# Crystals of two elements: formation energies

For 16 crystals of two elements, formation energies were calculated with PET-MAD-S 1.6 using UPET 0.3.1. The results are tabulated below. The mean atomic mass is not a calculated result but follows from the formula.

```
crystal   structure  mean atomic mass (u)  formation energy (eV/atom)
W7Mo          P-4m2                172.85                      0.1098
NbW3           Cmmm                161.11                     -0.0274
AuPd3         Fm-3m                129.06                      0.0134
TiW           Fd-3m                115.85                     -0.0926
TaAl           R-3m                103.97                     -0.1464
Ru9Mo         P-6m2                100.56                      0.0198
MgPd3    Cu3Au type                 85.89                     -0.4761
ZrCu             Cm                 77.39                     -0.1499
TiMo           Imma                 71.91                     -0.1677
Mo2C           Pbcn                 67.97                     -0.1553
TiGe      NiAs type                 60.25                     -0.4581
Ru2Si3        P-4c2                 57.28                     -0.5954
Mg3Pd2        P-3m1                 57.15                     -0.5418
SiGe           P3m1                 50.36                      0.0066
ZrAl3    Cu3Au type                 43.04                     -0.5087
CaCl2          Pnnm                 36.99                     -2.7437
```

Of the crystals listed, W7Mo has the highest formation energy (0.1098 eV/atom) and CaCl2 the lowest formation energy (-2.7437 eV/atom). In most cases, the formation energy increases as the mean atomic mass does. MgPd3 departs from this. Its mean atomic mass is higher than that of SiGe (85.89 u against 50.36 u), yet its formation energy is lower (-0.4761 eV/atom against 0.0066 eV/atom).